# Crystals that contain carbon compared by minimum direct gaps

Values for minimum direct gaps of 8 crystals that contain carbon come from PBE0 calculations run in PySCF 2.15.1. All structures had been relaxed with PBE before these runs. The mean atomic mass column is taken from the formula, not calculated.

```
crystal            minimum direct gap (eV)  mean atomic mass (u)
GeCO4 (F-43m)                          5.7                  24.8
SnC (wurtzite)                         3.0                  65.4
SiSnC2 (P3m1)                          4.0                  42.7
SiC (zinc blende)                      6.7                  20.0
SiC (P6_3mc)                           5.3                  20.0
SnC (zinc blende)                      2.8                  65.4
SiPbC2 (P3m1)                          2.3                  64.8
SiSnC2 (P-4m2)                         3.6                  42.7
```

Where the mean atomic mass is higher, the minimum direct gap is mostly smaller. One exception is SnC (wurtzite). Its mean atomic mass is higher than that of SiPbC2 (65.4 u vs 64.8 u), but its minimum direct gap is larger (3.0 eV vs 2.3 eV).

For the 4 entries that contain tin, the minimum direct gap averages 3.4 eV. The remaining ones average 5.0 eV. SiC (zinc blende) tops the table in minimum direct gap with 6.7 eV, while SiPbC2 sits at the bottom with 2.3 eV.